# Point defects in crystals that contain aluminium and their calculated maximum shift of a host atom, defect formation energy and maximum gap near the Fermi level

This table gathers calculated values of the maximum shift of a host atom, defect formation energy and maximum gap near the Fermi level for 12 point defects in crystals that contain aluminium. All of them come from PBE calculations run in VASP.

\begin{tabular}{lrrrrr}
\hline
crystal & crystal structure & defect & max. shift of a host atom (Å) & defect formation energy (eV) & max. gap near the Fermi level (eV) \\
\hline
ScAlN2 & C2/m & Al-on-Sc antisite, +1\% biaxial strain in the (11-20) plane, cell of 36 atoms & 0.1 & 1.58 & 1.035 \\
AlGa2InO6 & Cm & O vacancy (next to 2 Al and 1 Ga), cell of 29 atoms & 0.3 & 4.47 & 1.123 \\
Sc2AlGaO6 & R3 & Al-on-Sc antisite (site 1 of 2), cell of 40 atoms & 0.2 & 1.60 & 4.216 \\
Al2Ga3InP6 & Pm & In-on-Al antisite (site 1 of 2), cell of 24 atoms & 0.2 & 0.94 & 1.449 \\
AlGaIn2S6 & R3 & Ga-on-In antisite (site 2 of 2), cell of 30 atoms & 0.1 & 0.08 & 0.582 \\
Al2Ga3InN6 & P3m1 & N vacancy (site 1 of 6), cell of 35 atoms & 0.1 & 3.41 & 1.077 \\
Al2GaBN4 & Aem2 & Ga vacancy, cell of 31 atoms & 0.1 & 5.95 & 1.910 \\
Al2Ga3As3P2 & R3m & Ga-on-P antisite (next to 4 Al), cell of 30 atoms & 0.1 & 3.12 & 0.606 \\
ScAlGa2N4 & P3m1 & Al-on-Ga antisite (site 1 of 2), cell of 32 atoms & 0.1 & -1.81 & 2.501 \\
Al2AsP & P-4m2 & As-on-Al antisite, cell of 32 atoms & 0.2 & 2.40 & 0.451 \\
Sc3AlInN5 & Imm2 & Sc vacancy (site 1 of 3), cell of 29 atoms & 0.2 & 8.40 & 1.540 \\
Sc2AlGaN4 & R3m & Sc-on-Ga antisite, cell of 32 atoms & 0.1 & -3.67 & 0.661 \\
\hline
\end{tabular}

- No clear connection between the maximum gap near the Fermi level and the maximum shift of a host atom can be seen in these results.
- The 5 crystals that contain scandium have a mean maximum gap near the Fermi level of 1.991 eV, while the remaining crystals average 1.028 eV.
- Looking at the maximum gap near the Fermi level column, the Al-on-Sc antisite in Sc2AlGaO6 stands at the top with 4.216 eV, whereas the As-on-Al antisite in Al2AsP, at 0.451 eV, has the smallest maximum gap near the Fermi level of the table.